### Computed values: formation energy and net spin moment per atom of crystals of space group Pmmn

The table below lists the formation energy and net spin moment per atom of 15 crystals of space group Pmmn, all calculated with PBE+U in VASP 6.6.1.

| crystal | formation energy (eV/atom) | net moment per atom (μB) |
|---|---|---|
| CaCr3O7 | -2.153 | 0.55 |
| CaV2O5 | -2.808 | 0.00 |
| Li5GdO4 | -2.384 | 0.70 |
| CsCrCoO4 | -1.772 | 0.29 |
| SrMn3O7 | -1.860 | 0.00 |
| NaCr4AgO8 | -1.941 | 0.71 |
| Na5GdO4 | -2.051 | 0.70 |
| SrCr3O7 | -2.154 | 0.55 |
| Eu6Si5C2 | -0.240 | 3.30 |
| K4NaCrO4 | -1.569 | 0.30 |
| EuIn3Pd3 | -0.563 | 1.02 |
| MnCu2O3 | -1.253 | 0.00 |
| EuIn3Au3 | -0.480 | 1.01 |
| GdIn3Cu3 | -0.186 | 0.00 |
| BaCr3O7 | -2.158 | 0.55 |

Splitting the table into two groups helps. Those that contain europium, 3 crystals in all, average 1.78 μB in net spin moment per atom, compared with 0.36 μB for the rest. It is worth checking whether net spin moment per atom and formation energy are related. For these crystals, no clear link can be seen.